### Crystals of space group R32: minimum direct gaps

Below you will find 16 crystals of space group R32, together with their minimum direct gaps. These numbers were calculated using CP2K 2026.2 and PBE. Bear in mind that the mean atomic mass needs no calculation of this kind, since it comes straight from the formula.

```
crystal	mean atomic mass (u)	minimum direct gap (eV)
PbGeO3	66	0.9
PbTiO3	61	0.5
CeGa2PbO6	58	0.5
SiPbO3	57	0.8
CeSc2PbO6	53	0.6
CeAl2PbO6	50	0.4
LaYSc2O6	41	3.9
BaAl2SnO6	41	0.4
TiAl2PbO6	41	1.2
LaYAl2O6	38	4.7
GeO2	35	3.0
BaTiAl2O6	34	1.7
ScGaO3	33	3.7
NaLiNb2O6	31	2.3
AlGaO3	29	3.8
Mg2SiCO6	18	4.5
```

- As a rule, crystals with a larger minimum direct gap have a lower mean atomic mass, though there are exceptions.
- Compared with BaAl2SnO6, PbGeO3 has the larger minimum direct gap (0.9 eV against 0.4 eV), yet its mean atomic mass of 66 u is higher than the 41 u of BaAl2SnO6.
- Among the crystals in the table, 7 contain lead. Their mean minimum direct gap is 0.7 eV, whereas the mean for the others is 3.1 eV.